### A table of maximum atomic spin moment and density of states near the Fermi level for crystals that contain platinum

In the table that follows, each of 12 crystals that contain platinum is listed with its maximum atomic spin moment and density of states near the Fermi level, as calculated in Quantum ESPRESSO 7.5 with PBE.

```
crystal             max. spin moment of an atom (μB)  DOS within 0.2 eV of the Fermi level (states/eV per atom)
Ni5Pt (Cmmm)                                    0.75                                                      1.626
NiPt (P4/nmm)                                   0.80                                                      1.475
FeNi6Pt (P4/mmm)                                2.91                                                      1.249
Al2Co5Pt (R-3m)                                 1.96                                                      1.021
VPt3 (I4/mmm)                                   0.70                                                      0.929
FeNiPdPt (Pmmm)                                 3.24                                                      0.815
MnPt3 (Cu3Au type)                              3.84                                                      0.807
Fe2PdPt (P4mm)                                  2.98                                                      0.744
Fe3Co2Pt (P4/mmm)                               2.91                                                      0.681
Fe5Pt (Cmmm)                                    2.86                                                      0.578
Al3CoPtRh (P4mm)                                0.74                                                      0.416
Al2CoPt (P4/mmm)                                0.80                                                      0.347
```

The density of states near the Fermi level ranges from 0.347 states/eV per atom for Al2CoPt up to 1.626 states/eV per atom for Ni5Pt. No clear connection between the maximum atomic spin moment and the density of states near the Fermi level can be read from these values. The crystals FeNi6Pt and Fe5Pt have nearly the same maximum atomic spin moment, 2.91 μB and 2.86 μB, yet their density of states near the Fermi level differs clearly: 1.249 states/eV per atom against 0.578 states/eV per atom. Among the crystals, 4 contain nickel. Their mean density of states near the Fermi level is 1.291 states/eV per atom, against 0.690 states/eV per atom for the others.